We calculated the electron affinity and band gap of 12 sheets that contain selenium with PBEsol as implemented in GPAW 26.7.0 with local orbitals, and the table that follows reports the values obtained.

```
crystal     electron affinity (eV)  band gap (eV)
Ga3Te2Se                       3.3           1.64
Sn2SeS                         3.4           0.96
W3MoSe8                        3.6           1.58
Al6Se5S                        3.8           1.98
ScSb2Se4Br                     4.1           1.01
As2Se3                         4.2           0.76
Sb2Se3                         4.2           0.77
Bi2Se3                         4.3           1.14
Sn3Se2S4                       5.1           0.98
ZrSe2                          5.2           0.21
HfSn3Se8                       5.7           0.20
HfSn3Se6S2                     5.8           0.17
```

On the whole, the band gap is smaller where the electron affinity is larger, even if not every pair of crystals follows this pattern. An exception to the trend appears when Bi2Se3 is compared with Sn2SeS. The electron affinity of Bi2Se3, 4.3 eV, is larger than that of Sn2SeS, 3.4 eV, and still its band gap is larger, 1.14 eV against 0.96 eV.

A second departure from this tendency appears for Sn3Se2S4 and As2Se3: although Sn3Se2S4 has the larger electron affinity (5.1 eV against 4.2 eV), its band gap of 0.98 eV is larger than the 0.76 eV found for As2Se3. The mean band gap amounts to 0.58 eV among the 4 crystals that contain tin and to 1.14 eV among the remaining ones. At the upper end of the band gap values stands Al6Se5S with 1.98 eV, and at the lower end stands HfSn3Se6S2 with 0.17 eV.